Calculated formation energy and density across crystals that contain tellurium

This table gives the formation energy and density of 9 crystals that contain tellurium. Every value was computed with PET-OMat-S+D3(BJ) using UPET.

| crystal | structure | formation energy (eV/atom) | density (g/cm³) |
|---|---|---|---|
| Sb2Te2S | R3m | -0.17 | 6.1 |
| Bi2Sb2Te3SeS2 | Cm | -0.24 | 6.7 |
| Ga5CuTe8 | P-42m | -0.26 | 5.8 |
| W3MoTe4Se4 | Pmm2 | -0.34 | 9.1 |
| Bi4TeSeS4 | Cm | -0.37 | 7.1 |
| ZnCd3Te2SeS | Pm | -0.43 | 5.5 |
| Al4Te2SeS | P3m1 | -0.48 | 3.7 |
| Al4TeSe2S | P3m1 | -0.58 | 3.5 |
| Zn5TeS4 | I-4m2 | -0.74 | 4.6 |

Values of density range from 3.5 g/cm³ for Al4TeSe2S up to 9.1 g/cm³ for W3MoTe4Se4. Sorting by density shows a tendency: the higher the density, the higher the formation energy, with some departures. W3MoTe4Se4 and Sb2Te2S run against this tendency: W3MoTe4Se4 has the higher density of the two (9.1 g/cm³ against 6.1 g/cm³), yet its formation energy is lower (-0.34 eV/atom against -0.17 eV/atom).